Below you will find band gaps of 8 crystals that contain lithium. The numbers come from HSE06+D3(BJ) calculations run in VASP. The geometries were taken as relaxed with r2SCAN, a different method from the one used for these results. The mean atomic mass column is worked out from the formula and is not an output of the calculations.

| crystal | structure | band gap (eV) | mean atomic mass (u) |
|---|---|---|---|
| LiCl | wurtzite | 7.40 | 21 |
| LiZnAs | half-Heusler | 1.60 | 49 |
| Li3Bi | Fm-3m | 0.81 | 57 |
| Li2AgSb | F-43m | 0.90 | 61 |
| Li3PO4 | Pnma | 7.89 | 14 |
| Li2AgBi | F-43m | 0.00 | 83 |
| LiGe2N3 | Cmc2_1 | 4.42 | 32 |
| Li4Ag2BiSb | P-4m2 | 0.16 | 72 |

- Sorting by mean atomic mass mostly sorts by band gap in reverse: crystals with a higher mean atomic mass generally show a smaller band gap.
- Li2AgSb goes against this: its mean atomic mass is higher than that of Li3Bi (61 u against 57 u), yet its band gap is larger (0.90 eV against 0.81 eV).
- The band gap is largest for Li3PO4, at 7.89 eV, and smallest for Li2AgBi, at 0.00 eV.
- The 3 crystals that contain bismuth have a mean band gap of 0.32 eV, against 4.44 eV for the rest.